**Table of density, formation energy and mean nearest-neighbour distance for crystals of three elements**

For 8 crystals of three elements, we calculated the density, formation energy and mean nearest-neighbour distance with PBEsol, using GPAW. The results are collected in the table below. The mean atomic mass is listed for reference and follows from the formula, not from any calculation.

```
crystal,structure,density (g/cm³),formation energy (eV/atom),mean atomic mass (u),mean nearest-neighbour distance (Å)
ZnSeO4,F-43m,3.52,-0.02,35,1.88
RbNaO,P4/nmm,3.07,-0.83,41,2.34
HfMoO5,I4mm,4.41,-2.43,51,1.85
TaNbO4,Cmmm,8.02,-2.63,56,2.01
GaAlAs2,R3m,4.45,-0.37,62,2.46
AlGa5As6,P3m1,4.96,-0.33,69,2.46
Ga3InTe4,I-42m,6.39,-0.20,104,2.85
Ta2WGe3,Cmcm,12.42,0.29,127,2.55
```

Of all entries, Ta2WGe3 has the highest density (12.42 g/cm³), while RbNaO has the lowest (3.07 g/cm³). As a rule, the mean atomic mass tends to be higher where the density is higher.

Against the tendency, the mean atomic mass of TaNbO4 is lower than that of AlGa5As6 (56 u against 69 u), even though TaNbO4 has the higher density (8.02 g/cm³ against 4.96 g/cm³). Although the atoms of AlGa5As6 are heavier than those of TaNbO4, each one occupies 23.02 Å³ compared with 11.66 Å³. Since density is mean atomic mass over volume per atom, this larger volume is what makes AlGa5As6 the less dense crystal.